### Band gaps of crystals of space group Cmc2_1

In this section I turn to 7 crystals of space group Cmc2_1. Their band gaps, as listed below, come from calculations with LDA that I carried out in CP2K 2026.2. Before these calculations, I relaxed the structures with a different method, r2SCAN. Note that only the mean atomic mass is not calculated here: it is determined by the formula.

| crystal | mean atomic mass (u) | band gap (eV) |
|---|---|---|
| Ag5PS4 | 69.86 | 0.6 |
| MoAsP | 67.28 | 0.0 |
| La2Ti2O7 | 44.14 | 2.7 |
| Ga2BP3 | 40.53 | 1.1 |
| Zn2CdS3 | 56.56 | 1.5 |
| Ga2InP3 | 57.86 | 0.9 |
| Ag5SbS4 | 78.94 | 0.5 |

No crystal in the table exceeds La2Ti2O7 in band gap (2.7 eV), and none falls below MoAsP (0.0 eV). I find that band gap and mean atomic mass tend to move in opposite directions: where the band gap is larger, the mean atomic mass is usually lower. I note an exception in Ag5PS4 and MoAsP. Although Ag5PS4 has a larger band gap (0.6 eV) than MoAsP (0.0 eV), its mean atomic mass of 69.86 u is higher than the 67.28 u found for MoAsP. Among the crystals that contain phosphorus, of which there are 4, the band gap averages 0.7 eV, while among the rest it averages 1.6 eV.